### Computed lattice parameter c and effective hole mass across crystals of space group P-31m

Calculations with r2SCAN+D3(BJ) in VASP provided the lattice parameter c and effective hole mass of 10 crystals of space group P-31m, which are summarized in the table below. The mean atomic mass listed in the table is not a calculated result. It follows directly from the chemical formula.

| crystal | c (Å) | mean atomic mass (u) | hole mass (mₑ) |
|---|---|---|---|
| GeBiTe3 | 7.273 | 132.88 | 0.37 |
| SiBiTe3 | 7.312 | 123.97 | 0.66 |
| AlSnTe3 | 7.326 | 105.70 | 0.53 |
| InSiTe3 | 7.217 | 105.14 | 0.40 |
| ScSiTe3 | 7.156 | 91.17 | 0.30 |
| GeSn2Se6 | 6.217 | 87.10 | 0.40 |
| HfPt2S6 | 5.889 | 84.56 | 0.70 |
| ZrPt2S6 | 5.937 | 74.86 | 0.73 |
| Zr2PtS6 | 5.962 | 63.32 | 1.06 |
| Zr2HfS6 | 5.847 | 61.48 | 0.79 |

There is a general tendency for the effective hole mass to be smaller in crystals whose mean atomic mass is higher. An exception is found in SiBiTe3 and ScSiTe3. The mean atomic mass is 123.97 u for SiBiTe3 and 91.17 u for ScSiTe3, so SiBiTe3 has the higher mean atomic mass, while its effective hole mass, 0.66 mₑ, is larger than that of ScSiTe3, 0.30 mₑ. The largest effective hole mass in the table belongs to Zr2PtS6, at 1.06 mₑ, and the smallest to ScSiTe3, at 0.30 mₑ. Among the entries, 3 contain zirconium. Their mean effective hole mass is 0.86 mₑ, compared with 0.48 mₑ for the rest.